For 6 crystals that contain iodine, the minimum direct gap and effective electron mass were calculated with PBE, using Quantum ESPRESSO 7.5, and are collected in the table. Values of mean atomic mass are taken from the formula and were not calculated.

```
crystal	minimum direct gap (eV)	electron mass (mₑ)	mean atomic mass (u)
AgI (rock salt)	2.28	0.27	117
CsI (CsCl type)	3.78	0.29	130
Cs6I4O (R-3c)	1.89	0.36	120
In2Ag2IBr2Cl (P4mm)	1.76	0.41	96
Li2HIO (Pnma)	4.37	0.42	32
KIO4 (F-43m)	1.99	0.61	38
```

The effective electron mass ranges from 0.27 mₑ for AgI to 0.61 mₑ for KIO4. Crystals with a higher mean atomic mass mostly have a smaller effective electron mass.

An exception is seen for CsI and AgI: CsI has the higher mean atomic mass of the two (130 u against 117 u), yet its effective electron mass is larger (0.29 mₑ against 0.27 mₑ). The mean effective electron mass is 0.46 mₑ for the 3 crystals that contain oxygen and 0.32 mₑ for all others.